# Computed distance to the site's neighbours and change in volume per atom across phosphorus-doped crystals

The table lists distance to the site's neighbours and change in volume per atom for 15 phosphorus-doped crystals, calculated with PBEsol in GPAW 26.7.0.

| crystal | crystal structure | defect | mean distance to neighbours (Å) | change in volume (%) |
|---|---|---|---|---|
| Ge3TeSeS | Cm | P-doped, cell of 24 atoms | 2.649 | −2.60 |
| LiScTe4 | P2_1/c | P-doped, cell of 24 atoms | 2.593 | −2.51 |
| Ge4SnTe3Se2 | Cm | P-doped, cell of 30 atoms | 2.662 | −2.17 |
| Si3Ge4C | R3m | P-doped, cell of 32 atoms | 2.324 | −0.82 |
| Si5Ge3 | Cm | P-doped, cell of 32 atoms | 2.337 | −0.57 |
| Si5Ge6Sn | P3m1 | P-doped, cell of 48 atoms | 2.363 | −0.50 |
| Si5Ge | Cm | P-doped, cell of 36 atoms | 2.348 | −0.46 |
| Si7Ge | P-42m | P-doped, −2.25% biaxial strain in the (001) plane, cell of 32 atoms | 2.316 | −0.38 |
| Si5Ge5Sn2 | Pm | P-doped, cell of 24 atoms | 2.526 | −0.15 |
| Si3Ge5 | R3m | P-doped, cell of 32 atoms | 2.426 | −0.12 |
| SiGe5Sn2 | I-4 | P-doped, cell of 32 atoms | 2.420 | 0.51 |
| LuOs3B2 | P6/mmm | P-doped, cell of 36 atoms | 2.307 | 1.78 |
| TaNbC | P3m1 | P-doped, cell of 27 atoms | 2.327 | 2.84 |
| Si3Ge2SnC2 | Pmm2 | P-doped, cell of 32 atoms | 2.297 | 3.96 |
| Ag2O | Pn-3m | P-doped, cell of 24 atoms | 2.273 | 4.37 |

At the top in distance to the site's neighbours stands P-doped Ge4SnTe3Se2 with 2.662 Å, at the bottom P-doped Ag2O with 2.273 Å. Across the table, changes in volume per atom and distances to the site's neighbours mostly move in opposite directions. Exceptions exist, among them P-doped Si3Ge5 and P-doped Si3Ge4C. The change in volume per atom of P-doped Si3Ge5 is larger (−0.12 % versus −0.82 %), while its distance to the site's neighbours is larger (2.426 Å versus 2.324 Å). The 3 crystals that contain tellurium have a mean distance to the site's neighbours of 2.635 Å, the rest 2.355 Å.